The entries in the table are the transverse speed of sound and elastic constant C13 of 16 crystals of two elements, computed with HSE06 in VASP.

```
crystal          transverse speed of sound (km/s)  C13 (GPa)
AlN (wurtzite)                               6.34     109.50
ZnO (wurtzite)                               2.88     104.65
Bi2O3 (P-3m1)                                1.66     100.31
Y2O3 (P-3m1)                                 2.98      99.16
GaN (wurtzite)                               4.38      91.68
SiC (P6_3mc)                                 7.90      56.31
MgS (wurtzite)                               3.19      42.73
CdS (wurtzite)                               1.99      42.71
ZnS (wurtzite)                               2.90      42.21
GaP (wurtzite)                               3.73      36.90
CdSe (wurtzite)                              1.72      35.65
InP (wurtzite)                               2.75      34.64
SiGe (P6_3mc)                                4.05      29.95
SiSn (P6_3mc)                                3.12      27.10
SiO2 (I-42d)                                 3.89      16.66
SnO2 (I-42d)                                 1.54      14.42
```

The elastic constant C13 does not follow the transverse speed of sound in any recognisable way here. In transverse speed of sound, ZnO and ZnS hardly differ (2.88 km/s against 2.90 km/s). In elastic constant C13, however, they are well apart, at 104.65 GPa and 42.21 GPa.